# Band gaps of crystals with the wurtzite structure

We ran HSE03 calculations in the unnamed code for 9 crystals with the wurtzite structure. The table shows the resulting band gaps. Structure relaxation was a separate step. It used another method, PBEsol. Note the difference: the mean atomic mass is not computed. It is fixed by the formula.

<table>
<tr><th>crystal</th><th>band gap (eV)</th><th>mean atomic mass (u)</th></tr>
<tr><td>AlN</td><td>5.3</td><td>20.5</td></tr>
<tr><td>GaAs</td><td>1.3</td><td>72.3</td></tr>
<tr><td>GaP</td><td>2.0</td><td>50.3</td></tr>
<tr><td>InAs</td><td>0.3</td><td>94.9</td></tr>
<tr><td>GaN</td><td>3.0</td><td>41.9</td></tr>
<tr><td>BN</td><td>6.3</td><td>12.4</td></tr>
<tr><td>MgO</td><td>4.9</td><td>20.2</td></tr>
<tr><td>InN</td><td>0.5</td><td>64.4</td></tr>
<tr><td>CdO</td><td>0.9</td><td>64.2</td></tr>
</table>

The band gap spans from 0.3 eV for InAs to 6.3 eV for BN. As a rule, a higher mean atomic mass comes with a smaller band gap. There may be exceptions. Take AlN and MgO. The mean atomic mass of AlN is higher (20.5 u vs. 20.2 u), but its band gap is larger (5.3 eV vs. 4.9 eV). This goes against the trend. Down one group, with all else fixed: GaN 3.0 eV, GaP 2.0 eV, GaAs 1.3 eV. The band gap decreases at each step.